Calculated maximum atomic spin moment and distance to the site's neighbours are given for 13 point defects in crystals that contain arsenic, using r2SCAN as implemented in the unnamed plane-wave code.

<table>
<tr><th>crystal</th><th>crystal structure</th><th>defect</th><th>max. spin moment of an atom (μB)</th><th>mean distance to neighbours (Å)</th></tr>
<tr><td>EuAl2GaAs</td><td>P3m1</td><td>Si-doped, cell of 30 atoms</td><td>6.8</td><td>2.868</td></tr>
<tr><td>Ti4As3</td><td>I-43d</td><td>Mn-doped, cell of 28 atoms</td><td>3.8</td><td>2.732</td></tr>
<tr><td>Al3Ga4As5P2</td><td>R3m</td><td>Fe-doped, cell of 42 atoms</td><td>3.6</td><td>2.420</td></tr>
<tr><td>Zn2SiGeAs4</td><td>I-4</td><td>Fe-doped, cell of 32 atoms</td><td>3.3</td><td>2.402</td></tr>
<tr><td>Fe2As</td><td>P4/nmm</td><td>Ni-doped, cell of 24 atoms</td><td>3.0</td><td>2.572</td></tr>
<tr><td>SrPdAs</td><td>P6_3/mmc</td><td>Co-doped, cell of 24 atoms</td><td>2.0</td><td>2.322</td></tr>
<tr><td>AlAs</td><td>zinc blende</td><td>Nb-doped, cell of 54 atoms</td><td>1.3</td><td>2.550</td></tr>
<tr><td>Zn2CuAs2O8</td><td>P-1</td><td>12.5% N</td><td>0.7</td><td>1.793</td></tr>
<tr><td>ZnGeAs2</td><td>I-42d</td><td>Nb-doped, cell of 40 atoms</td><td>0.7</td><td>2.502</td></tr>
<tr><td>BiAs2S4</td><td>P1</td><td>Ge-doped, cell of 28 atoms</td><td>0.2</td><td>2.666</td></tr>
<tr><td>Ga2AgAsSe2</td><td>I-4m2</td><td>Sn-doped, cell of 30 atoms</td><td>0.2</td><td>2.708</td></tr>
<tr><td>Al4AsP3</td><td>Amm2</td><td>Sn-doped, cell of 48 atoms</td><td>0.1</td><td>2.611</td></tr>
<tr><td>AlGa3As2P2</td><td>Cm</td><td>Pb-doped, cell of 32 atoms</td><td>0.1</td><td>2.704</td></tr>
</table>

Despite similar distances to the site's neighbours, 2.732 Å for Mn-doped Ti4As3 and 2.704 Å for Pb-doped AlGa3As2P2, their maximum atomic spin moments differ clearly: 3.8 μB against 0.1 μB. We see no systematic dependence of maximum atomic spin moment on distance to the site's neighbours here.